Crystals that contain gallium: mean nearest-neighbour distance and formation energy

The following table gathers calculated mean nearest-neighbour distance and formation energy for 8 crystals that contain gallium. The calculations were performed in the unnamed plane-wave code at the r2SCAN+rVV10 level.

```
crystal,mean nearest-neighbour distance (Å),formation energy (eV/atom)
GaInSbAs (Cm),2.5587,-0.24
GaNi4Ge3 (Im-3m),2.5160,-0.09
Al3GaInAs5 (R3m),2.4630,-0.51
GaBSb2 (P-6m2),2.3679,0.84
AlGaAg2S4 (Aem2),2.2937,-0.75
Ba2TaGaO6 (Fm-3m),2.1681,-3.09
ScAl3Ga4O12 (P1),1.8284,-2.79
AlGa2BN4 (Cm),1.7408,-0.88
```

There is a general tendency for the formation energy to be higher in those crystals whose mean nearest-neighbour distance is larger. The tendency does not hold for GaInSbAs and GaBSb2. Although the mean nearest-neighbour distance of GaInSbAs is larger (2.5587 Å as against 2.3679 Å), its formation energy of -0.24 eV/atom is lower than the 0.84 eV/atom of GaBSb2.